The mean nearest-neighbour distance, maximum zone-centre phonon frequency without LO shift and minimum optical phonon frequency of crystals of space group R3m

For 9 crystals of space group R3m we compute the mean nearest-neighbour distance, maximum zone-centre phonon frequency without LO shift and minimum optical phonon frequency with PET-MAD-S 1.6, using UPET 0.3.1, and collect the results in the table below.

```
crystal,mean nearest-neighbour distance (Å),"max. phonon at Γ, no LO shift (cm⁻¹)",min. optical phonon at Γ (cm⁻¹)
InCuAg2Au,2.778,189.69,43.31
ZnHgSeS,2.420,289.15,34.20
LiSbS2,2.429,355.71,105.73
Al5Sb3As2,2.550,360.27,40.82
ScInN2,2.120,577.60,108.34
NbTlGeC,2.379,619.30,-41.46
GaInCdO4,2.037,623.35,68.81
Al3Ga4As4N3,2.117,703.81,39.99
InBP2,2.127,717.69,102.01
```

Crystals with a larger mean nearest-neighbour distance mostly have a lower maximum zone-centre phonon frequency without LO shift. One exception concerns Al5Sb3As2 and ZnHgSeS: Al5Sb3As2 has the larger mean nearest-neighbour distance, 2.550 Å compared with 2.420 Å, but its maximum zone-centre phonon frequency without LO shift, 360.27 cm⁻¹, is higher than the 289.15 cm⁻¹ of ZnHgSeS. A comparison of InBP2 with GaInCdO4 gives one more exception. The mean nearest-neighbour distance is larger for InBP2 (2.127 Å) than for GaInCdO4 (2.037 Å), but the maximum zone-centre phonon frequency without LO shift is higher for InBP2 (717.69 cm⁻¹) than for GaInCdO4 (623.35 cm⁻¹). Whenever a phonon frequency in the table is negative, it represents an imaginary frequency, and the structure in question is not stable in this form.